I calculated the maximum zone-centre phonon frequency without LO shift, lattice parameter a and density of 17 crystals of space group Im-3 with MACE-MPA-0, using MACE, and the values are collected below. I list the mean atomic mass for reference. It comes from the formula, not from the calculations.

```json
[
  {"crystal": "Hf4Hg3SnO12", "max. phonon at Γ, no LO shift (cm⁻¹)": 711.6, "a (Å)": 8.118, "mean atomic mass (u)": 81.32, "density (g/cm³)": 10.1},
  {"crystal": "CaCu3Os4O12", "max. phonon at Γ, no LO shift (cm⁻¹)": 549.3, "a (Å)": 7.538, "mean atomic mass (u)": 59.18, "density (g/cm³)": 9.2},
  {"crystal": "Hf4Cd3SnO12", "max. phonon at Γ, no LO shift (cm⁻¹)": 730.6, "a (Å)": 8.062, "mean atomic mass (u)": 68.09, "density (g/cm³)": 8.6},
  {"crystal": "Hf4Cu3SnO12", "max. phonon at Γ, no LO shift (cm⁻¹)": 698.2, "a (Å)": 7.808, "mean atomic mass (u)": 60.76, "density (g/cm³)": 8.5},
  {"crystal": "Hf4Zn3SnO12", "max. phonon at Γ, no LO shift (cm⁻¹)": 718.3, "a (Å)": 7.867, "mean atomic mass (u)": 61.04, "density (g/cm³)": 8.3},
  {"crystal": "YOs4P12", "max. phonon at Γ, no LO shift (cm⁻¹)": 429.9, "a (Å)": 8.086, "mean atomic mass (u)": 71.85, "density (g/cm³)": 7.7},
  {"crystal": "Mg3Hf4SnO12", "max. phonon at Γ, no LO shift (cm⁻¹)": 732.9, "a (Å)": 7.852, "mean atomic mass (u)": 54.88, "density (g/cm³)": 7.5},
  {"crystal": "SrCu7O12", "max. phonon at Γ, no LO shift (cm⁻¹)": 501.9, "a (Å)": 7.397, "mean atomic mass (u)": 36.22, "density (g/cm³)": 5.9},
  {"crystal": "V4Mn3PbO12", "max. phonon at Γ, no LO shift (cm⁻¹)": 443.9, "a (Å)": 7.594, "mean atomic mass (u)": 38.39, "density (g/cm³)": 5.8},
  {"crystal": "EuRu4P12", "max. phonon at Γ, no LO shift (cm⁻¹)": 408.1, "a (Å)": 8.104, "mean atomic mass (u)": 54.58, "density (g/cm³)": 5.8},
  {"crystal": "CeRu4P12", "max. phonon at Γ, no LO shift (cm⁻¹)": 411.5, "a (Å)": 8.076, "mean atomic mass (u)": 53.89, "density (g/cm³)": 5.8},
  {"crystal": "Zr4Zn3SnO12", "max. phonon at Γ, no LO shift (cm⁻¹)": 688.2, "a (Å)": 7.949, "mean atomic mass (u)": 43.59, "density (g/cm³)": 5.8},
  {"crystal": "LaRu4P12", "max. phonon at Γ, no LO shift (cm⁻¹)": 409.8, "a (Å)": 8.110, "mean atomic mass (u)": 53.82, "density (g/cm³)": 5.7},
  {"crystal": "SrV4Mn3O12", "max. phonon at Γ, no LO shift (cm⁻¹)": 418.3, "a (Å)": 7.577, "mean atomic mass (u)": 32.41, "density (g/cm³)": 4.9},
  {"crystal": "MgV4Mn3O12", "max. phonon at Γ, no LO shift (cm⁻¹)": 465.7, "a (Å)": 7.485, "mean atomic mass (u)": 29.24, "density (g/cm³)": 4.6},
  {"crystal": "TaAl12", "max. phonon at Γ, no LO shift (cm⁻¹)": 314.1, "a (Å)": 7.593, "mean atomic mass (u)": 38.83, "density (g/cm³)": 3.8},
  {"crystal": "NbAl12", "max. phonon at Γ, no LO shift (cm⁻¹)": 308.4, "a (Å)": 7.603, "mean atomic mass (u)": 32.05, "density (g/cm³)": 3.1}
]
```

Broadly, the maximum zone-centre phonon frequency without LO shift rises with the density across the table, though not in every case. An exception to this tendency: CaCu3Os4O12 has a density of 9.2 g/cm³, above the 7.5 g/cm³ of Mg3Hf4SnO12, but its maximum zone-centre phonon frequency without LO shift (549.3 cm⁻¹) is lower than that of Mg3Hf4SnO12 (732.9 cm⁻¹). I also see the tendency broken for YOs4P12 against Zr4Zn3SnO12. With 7.7 g/cm³, YOs4P12 has a higher density than Zr4Zn3SnO12 (5.8 g/cm³), while its maximum zone-centre phonon frequency without LO shift (429.9 cm⁻¹) is lower than that of Zr4Zn3SnO12 (688.2 cm⁻¹). I find no consistent direction for the maximum zone-centre phonon frequency without LO shift along Hf4Zn3SnO12 718.3 cm⁻¹, Hf4Cd3SnO12 730.6 cm⁻¹, Hf4Hg3SnO12 711.6 cm⁻¹, a series in which one element moves down its group.